Crystals of space group P-3m1: formation energy, density and mean nearest-neighbour distance

This table summarizes formation energy, density and mean nearest-neighbour distance of 8 crystals of space group P-3m1, as computed at the rev-vdW-DF2 level with VASP 6.6.1.

```
crystal,formation energy (eV/atom),density (g/cm³),mean nearest-neighbour distance (Å)
HfPdTe4,-0.54,7.967,2.79
ZnHgSe2,-0.26,6.727,2.58
MgAl2H8,-0.07,1.046,1.64
ZrSnSe4,-0.85,5.645,2.72
FeTe2,-0.09,7.543,2.57
GeSnC,0.60,6.029,2.09
Co3Ni2Ru,0.10,9.703,2.48
ReWSe4,-0.31,9.332,2.54
```

With 2.79 Å, the mean nearest-neighbour distance of HfPdTe4 is the largest in the set. At the other end, MgAl2H8 has 1.64 Å. In general, mean nearest-neighbour distance falls as formation energy rises in this set. For HfPdTe4 and ZrSnSe4, the trend is reversed: −0.54 eV/atom against −0.85 eV/atom in formation energy, but 2.79 Å against 2.72 Å in mean nearest-neighbour distance, so the mean nearest-neighbour distance of HfPdTe4 is larger.